The table lists Young's modulus and density for 17 crystals of two elements, calculated with PET-MAD-S 1.6 in UPET 0.3.1. Unlike the other values, the mean atomic mass follows directly from the formula.

```
crystal   structure  Young's modulus (GPa)  mean atomic mass (u)  density (g/cm³)
AlW7           P2/m                    308                 164.2            17.30
ZrHf5         P-6m2                    117                 163.9            12.00
TaNb         P4/nmm                     65                 136.9            12.49
Ge5Pb3           Cm                     57                 123.1             6.85
CdSb2        P2_1/m                     48                 118.6             6.94
WP         wurtzite                     46                 107.4            11.00
LuMg      CsCl type                     73                  99.6             6.49
NbMo           Imma                    158                  94.4             9.26
CuRh3    Cu3Au type                    233                  93.1            11.59
BeCd2          Amm2                     67                  77.9             6.80
Cu3Rh    Cu3Au type                    155                  73.4            10.02
AlCd           R-3m                     59                  69.7             6.11
Mg3Sn    Cu3Au type                     71                  47.9             3.60
V5Al           Cmmm                    152                  46.9             5.71
Al3Rh    Cu3Au type                    166                  46.0             5.45
Si9Ge5          R3m                    125                  44.0             3.47
TiSi      rock salt                    107                  38.0             3.90
```

Of all entries, AlW7 has the highest Young's modulus, 308 GPa, and WP the lowest, 46 GPa. In this set, Young's moduli do not follow mean atomic masses in any clear way. The mean atomic mass hardly separates AlW7 (164.2 u) from ZrHf5 (163.9 u), yet the Young's modulus does: 308 GPa for the first, 117 GPa for the second. Splitting the table gives a mean Young's modulus of 185 GPa for the 3 crystals that contain rhodium and 104 GPa for the rest.